Below are the minimum direct gap and effective electron mass of 13 crystals of 5 elements. The values are results of PBE calculations carried out with CP2K. Structural relaxation had been carried out beforehand with PBEsol. Values of the mean atomic mass follow from the composition and were not obtained from the calculations.

| crystal | structure | minimum direct gap (eV) | mean atomic mass (u) | electron mass (mₑ) |
|---|---|---|---|---|
| Mg3CdHgSe4S | Pm | 0.722 | 73.39 | 0.111 |
| CaAlPbBiO6 | F-43m | 0.357 | 57.92 | 0.201 |
| BaSrHfSnO6 | P4/nmm | 2.407 | 61.81 | 0.309 |
| SrCaZrSnO6 | P4mm | 3.096 | 43.36 | 0.315 |
| ScAlGaInO6 | R3 | 3.453 | 35.25 | 0.341 |
| Mg4ZrSi2SnN8 | P1 | 3.007 | 29.71 | 0.350 |
| LaScAlBiO6 | I-4 | 2.284 | 51.58 | 0.357 |
| SiGeSnCO8 | Imm2 | 1.952 | 29.95 | 0.376 |
| BaZrSnPbO6 | Pmmm | 3.145 | 65.05 | 0.421 |
| LaScAlInO6 | I-4 | 1.976 | 42.17 | 0.489 |
| Na2SiSnCO7 | P2_1/m | 3.264 | 26.40 | 0.605 |
| KLaNbBiO6 | F-43m | 1.657 | 57.59 | 0.800 |
| Y3CuTeSeS3 | P-6 | 1.712 | 70.33 | 0.975 |

The values show no clear connection between effective electron mass and mean atomic mass. The effective electron mass ranges from 0.111 mₑ for Mg3CdHgSe4S to 0.975 mₑ for Y3CuTeSeS3.